Calculated density of states near the Fermi level and Fermi velocity for crystals of space group I4/mmm

For 8 crystals of space group I4/mmm, the density of states near the Fermi level and Fermi velocity were calculated with r2SCAN+rVV10 in VASP 6.6.1. The results are given below. Geometries come from a prior relaxation with PBE+D3(BJ). Mean atomic masses are taken from the chemical formulas, not from the calculations.

```
crystal  DOS within 0.2 eV of the Fermi level (states/eV per atom)  mean Fermi velocity (×10⁵ m/s)  mean atomic mass (u)
LaI2                                                          0.36                             4.7                130.90
WGe2                                                          0.21                             4.8                109.70
WN                                                            0.38                             3.7                 98.92
PdAs2                                                         0.40                             8.1                 85.42
WP2                                                           0.53                             7.1                 81.93
MoN                                                           0.47                             4.5                 54.98
CrN                                                           0.60                             3.3                 33.00
TiN                                                           0.41                             4.9                 30.94
```

The data give no clear connection between density of states near the Fermi level and Fermi velocity. For CrN 3.3 ×10⁵ m/s, MoN 4.5 ×10⁵ m/s, WN 3.7 ×10⁵ m/s, where only one element changes down a group, the Fermi velocity neither rises nor falls consistently. At 8.1 ×10⁵ m/s, the Fermi velocity of PdAs2 is the highest in the set. The Fermi velocity of CrN, 3.3 ×10⁵ m/s, is the lowest. Crystals that contain nitrogen, 4 in total, average 4.1 ×10⁵ m/s in Fermi velocity, compared with 6.2 ×10⁵ m/s for the remaining ones.